**Crystals that contain nitrogen, with calculated density and band gap**

This table gives the density and band gap of 13 crystals that contain nitrogen. The values come from vdW-DF3-opt2 calculations run in Quantum ESPRESSO.

```
crystal            density (g/cm³)  band gap (eV)
GaN (rock salt)               7.27          0.260
InAlN2 (Pmn2_1)               5.44          0.994
Zr4CN3 (Cmmm)                 7.12          0.000
AlBPN (P3m1)                  2.97          1.309
H4C9N2O (C2/m)                1.73          1.329
Si3N4 (P6_3/m)                3.15          4.291
AlN (P4_2/mnm)                3.09          3.742
Ti4CN3 (Cmmm)                 5.32          0.000
AlBN2 (P3m1)                  3.28          4.250
H4CN2O (P2_12_12)             1.51          5.092
AlBSbN (P3m1)                 4.92          0.000
ZrN (rock salt)               7.30          0.000
AlN (rock salt)               4.06          4.395
```

Crystals with a larger band gap mostly have a lower density. This is a tendency, and exceptions occur. AlN (rock salt) and AlBPN go against this tendency. AlN (rock salt) has the larger band gap of the two (4.395 eV against 1.309 eV). Yet its density is higher (4.06 g/cm³ against 2.97 g/cm³). Si3N4 and H4C9N2O form one more exception. With 4.291 eV, Si3N4 has a larger band gap than H4C9N2O with 1.329 eV. Even so, Si3N4 has a higher density, at 3.15 g/cm³ against 1.73 g/cm³. Calculations of this kind do not show whether all of these crystals can be made. Some of them exist only on paper.